Band gaps in crystals of space group Cm that contain tellurium

With r2SCAN in VASP 6.6.1, we calculate the band gaps of 10 crystals of space group Cm that contain tellurium and list them below. The structures come from an earlier relaxation with PBE. Unlike the other columns, the mean atomic mass is not a calculated result but follows from the formula.

\begin{tabular}{lrr}
\hline
crystal & band gap (eV) & mean atomic mass (u) \\
\hline
MgZnCdPbTe4 & 1.66 & 115.0 \\
Pb6TeSe3S2 & 0.70 & 139.3 \\
ZnCdHgTe3 & 0.60 & 126.9 \\
Ge2Bi2Te4S & 0.31 & 122.9 \\
BiSb3Te3Se3 & 0.16 & 119.4 \\
Cd2FeAgTe4 & 0.00 & 112.4 \\
Ga2Ge2Te5 & 0.00 & 102.5 \\
Au2As2TeSe2S3 & 0.00 & 92.6 \\
Ag2As2Te3S3 & 0.00 & 84.5 \\
Ag2As2Te2SeS3 & 0.00 & 79.6 \\
\hline
\end{tabular}

Crystals with a larger band gap mostly have a higher mean atomic mass as well. The tendency fails for MgZnCdPbTe4 against ZnCdHgTe3: the band gap of MgZnCdPbTe4 is larger (1.66 eV versus 0.60 eV), and still its mean atomic mass is lower (115.0 u versus 126.9 u). The mean band gap comes to 0.75 eV for the 3 crystals that contain cadmium, against 0.17 eV for the rest.

Calculations of this kind do not tell us whether all of these crystals can be made. Some of them exist only on paper.